We calculated the band gap and ionisation energy of 9 films with (11-20) faces with revTPSS in VASP. The table reports the results. The structures used here come from an earlier relaxation with r2SCAN.

```
crystal	crystal structure	film	band gap (eV)	ionisation energy (eV)
Mg4Se3S(11-20)	P-6m2	11.1 Å	2.55	5.4
ScAl2InN4(11-20)	P3m1	8.3 Å	1.54	4.7
MgSe(11-20)	wurtzite	4.2 Å	3.48	6.5
LiBC(11-20)	P6_3/mmc	5.5 Å	0.89	4.1
AlP(11-20)	wurtzite	11.6 Å	1.91	5.8
AlGa2In2Sb5(11-20)	R3m	9.0 Å	0.76	4.7
MgScGaO4(11-20)	R3m	4.9 Å	3.18	5.5
Al4SbAsP2(11-20)	R3m	10.1 Å	0.47	5.0
AgHF2(11-20)	R-3m	5.5 Å	2.17	5.7
```

On the whole, the crystals with the higher ionisation energy are also those with the larger band gap. AlP(11-20) and Mg4Se3S(11-20) form an exception. The ionisation energy of AlP(11-20) (5.8 eV) is higher than that of Mg4Se3S(11-20) (5.4 eV). Even so, the band gap of AlP(11-20) (1.91 eV) is smaller than that of Mg4Se3S(11-20) (2.55 eV). A further exception appears when Al4SbAsP2(11-20) is compared with LiBC(11-20). Here Al4SbAsP2(11-20) shows the higher ionisation energy (5.0 eV against 4.1 eV). Yet its band gap of 0.47 eV is smaller than the 0.89 eV found for LiBC(11-20). Among these crystals, MgSe(11-20) reaches the highest ionisation energy. The crystal with the lowest ionisation energy is LiBC(11-20).